We calculate the defect formation energy, maximum shift of a host atom and gap between filled and empty levels of 10 point defects in crystals that contain zirconium with r2SCAN+D3(BJ), using VASP, and collect the results in the table below.

| crystal | crystal structure | defect | defect formation energy (eV) | max. shift of a host atom (Å) | gap between filled and empty levels (eV) |
|---|---|---|---|---|---|
| ZrTe5 | Cmcm | Zr interstitial, cell of 37 atoms | 3.1 | 0.4 | 0.000 |
| ZrSeS | C2/m | Zr interstitial, cell of 37 atoms | −1.8 | 0.1 | 0.000 |
| ZrTiSeS3 | P3m1 | Cu interstitial, cell of 25 atoms | 0.0 | 0.1 | 0.000 |
| ZrHfSe2S2 | Pm | H interstitial, cell of 25 atoms | 0.9 | 0.1 | 0.000 |
| ZrSe2 | CdI2 type | Cu interstitial, cell of 28 atoms | 0.4 | 0.1 | 0.000 |
| ZrO2 | CdI2 type | O vacancy, cell of 26 atoms | 7.2 | 0.1 | 0.697 |
| ZrHf2Se3S3 | P3m1 | Se interstitial, cell of 37 atoms | 1.8 | 1.2 | 0.859 |
| Zr2HfS6 | P-3m1 | O interstitial, cell of 37 atoms | −1.2 | 0.9 | 0.938 |
| ZrHf3SeS7 | Cm | Hf vacancy (site 3 of 3), cell of 23 atoms | 7.6 | 0.9 | 1.069 |
| ZrHfS4 | P2/m | S interstitial, cell of 25 atoms | 1.4 | 1.1 | 1.390 |

The maximum shift of a host atom mostly increases along with the gap between filled and empty levels: a larger gap between filled and empty levels usually comes with a larger maximum shift of a host atom. Compared with the Zr interstitial in ZrTe5, the O vacancy in ZrO2 has a larger gap between filled and empty levels (0.697 eV against 0.000 eV) but a smaller maximum shift of a host atom (0.1 Å against 0.4 Å), contrary to the trend. The 5 crystals that contain hafnium have a mean gap between filled and empty levels of 0.851 eV, and the others one of 0.139 eV. We consider neutral defects only, and the energies assume atoms exchanged with the pure elements.